Computed mean nearest-neighbour distance, elastic constant C12 and elastic constant C44 of selected crystals of space group Pm-3n that contain molybdenum

Calculations with PBEsol in the unnamed code provided the mean nearest-neighbour distance, elastic constant C12 and elastic constant C44 of the 6 crystals of space group Pm-3n that contain molybdenum in the table.

| crystal | mean nearest-neighbour distance (Å) | C12 (GPa) | C44 (GPa) |
|---|---|---|---|
| TiMo3 | 2.5676 | 133.45 | 40.73 |
| AgMo3 | 2.5658 | 148.78 | 37.82 |
| RhMo3 | 2.5356 | 169.89 | 76.75 |
| Mo3Ge | 2.5265 | 152.05 | 112.95 |
| Mo3Si | 2.5015 | 151.52 | 119.81 |
| NiMo3 | 2.4864 | 150.09 | 85.41 |

With 119.81 GPa, the elastic constant C44 of Mo3Si is the highest in the set. With 37.82 GPa, that of AgMo3 is the lowest. A higher elastic constant C44 is mostly accompanied by a smaller mean nearest-neighbour distance in this table. TiMo3 and AgMo3 do not follow this trend. TiMo3 has the higher elastic constant C44 (40.73 GPa against 37.82 GPa), but its mean nearest-neighbour distance is larger (2.5676 Å against 2.5658 Å).